# Density and mean nearest-neighbour distance for a set of crystals that contain silicon

Using PET-MAD-S 1.6 in UPET 0.3.1, we obtained the density and mean nearest-neighbour distance of 9 crystals that contain silicon. The table shows them. The mean atomic mass comes from the chemical formula, not from the calculations.

```
crystal      structure  mean atomic mass (u)  density (g/cm³)  mean nearest-neighbour distance (Å)
Pt2SiGe         P2_1/m                   123           12.882                                 2.45
Pt3IrSi2Ge2         Pm                   122           12.982                                 2.44
Si3Sb4           I-43d                    82            4.888                                 2.62
TaMoSi2Ge2        Amm2                    80            9.046                                 2.67
SiSn              C2/m                    73            4.459                                 2.54
HfNb3Si4          Pmmm                    71            7.286                                 2.60
CoNiSiGe          P2_1                    55            7.882                                 2.33
CoNiIrSi6         I4mm                    53            6.502                                 2.33
MgSiP2          Pna2_1                    29            2.251                                 2.32
```

The density ranges from 2.251 g/cm³ for MgSiP2 to 12.982 g/cm³ for Pt3IrSi2Ge2. In most cases, a higher density goes with a higher mean atomic mass. CoNiSiGe and Si3Sb4 go against this trend. The density of CoNiSiGe is higher (7.882 g/cm³ against 4.888 g/cm³). Yet its mean atomic mass is lower: 55 u against 82 u. Si3Sb4 has heavier atoms than CoNiSiGe, yet a lower density. Its volume per atom of 27.72 Å³, against 11.50 Å³ for CoNiSiGe, accounts for this. Likewise, CoNiIrSi6 has a higher density than SiSn (6.502 g/cm³ vs. 4.459 g/cm³) but a lower mean atomic mass (53 u vs. 73 u). More space per atom makes SiSn less dense than CoNiIrSi6. The volume per atom is 27.33 Å³ for SiSn and 13.57 Å³ for CoNiIrSi6. This more than offsets the heavier atoms of SiSn. The mean density is 10.698 g/cm³ among the 4 crystals that contain germanium and 5.077 g/cm³ among the remaining ones.